# Band gap and mean nearest-neighbour distance of single layers from calculation

Calculations with Quantum ESPRESSO at the revPBE level yielded the band gap and mean nearest-neighbour distance reported below for 12 single layers.

```
crystal,band gap (eV),mean nearest-neighbour distance (Å)
InI,2.379,3.29
InBr,2.629,3.05
InCl,2.975,2.87
CrTe2,0.000,2.73
NbSe2,0.000,2.63
CrSe2,0.000,2.51
HfIN,1.089,2.46
HfBrN,2.071,2.40
HfNCl,2.400,2.35
ZrTe2O8,2.585,1.86
ZrRe2O8,0.000,1.80
ZrMo2O8,3.235,1.79
```

ZrRe2O8 and ZrMo2O8 are almost equal in mean nearest-neighbour distance, at 1.80 Å and 1.79 Å, but their band gaps of 0.000 eV and 3.235 eV are clearly distinct. No systematic connection between the mean nearest-neighbour distance and the band gap is apparent in these data. For the 3 crystals that contain indium, the mean band gap amounts to 2.661 eV, whereas the other crystals have a mean of 1.264 eV.